Listed here are 8 crystals that contain cobalt with their formation energy and net spin moment per atom, as calculated with PBEsol in VASP 6.6.1. The column of mean atomic mass needs no calculation, since the formula fixes it.

```json
[
  {"crystal": "AlInCo6N2 (P4/mmm)", "formation energy (eV/atom)": -0.2707, "net moment per atom (μB)": 0.43, "mean atomic mass (u)": 52.3},
  {"crystal": "GdCo4Ni (Cmmm)", "formation energy (eV/atom)": -0.1065, "net moment per atom (μB)": 2.13, "mean atomic mass (u)": 75.3},
  {"crystal": "Co6NiPt (P4/mmm)", "formation energy (eV/atom)": -0.0119, "net moment per atom (μB)": 1.38, "mean atomic mass (u)": 75.9},
  {"crystal": "FeCo6Pt (P4/mmm)", "formation energy (eV/atom)": 0.0039, "net moment per atom (μB)": 1.60, "mean atomic mass (u)": 75.6},
  {"crystal": "FeCo6Ni (Pm)", "formation energy (eV/atom)": 0.0204, "net moment per atom (μB)": 1.59, "mean atomic mass (u)": 58.5},
  {"crystal": "CoCu2Pt (R3m)", "formation energy (eV/atom)": 0.0402, "net moment per atom (μB)": 0.46, "mean atomic mass (u)": 95.3},
  {"crystal": "Fe2CoPd3 (Amm2)", "formation energy (eV/atom)": 0.0646, "net moment per atom (μB)": 1.42, "mean atomic mass (u)": 81.6},
  {"crystal": "Co3Ag2 (R-3m)", "formation energy (eV/atom)": 0.2648, "net moment per atom (μB)": 1.00, "mean atomic mass (u)": 78.5}
]
```

I see a general tendency for the formation energy to be higher in crystals whose mean atomic mass is higher. Co6NiPt has a higher mean atomic mass than FeCo6Ni (75.9 u against 58.5 u), yet its formation energy is lower: -0.0119 eV/atom against 0.0204 eV/atom. The highest formation energy in the table belongs to Co3Ag2 (0.2648 eV/atom), the lowest to AlInCo6N2 (-0.2707 eV/atom).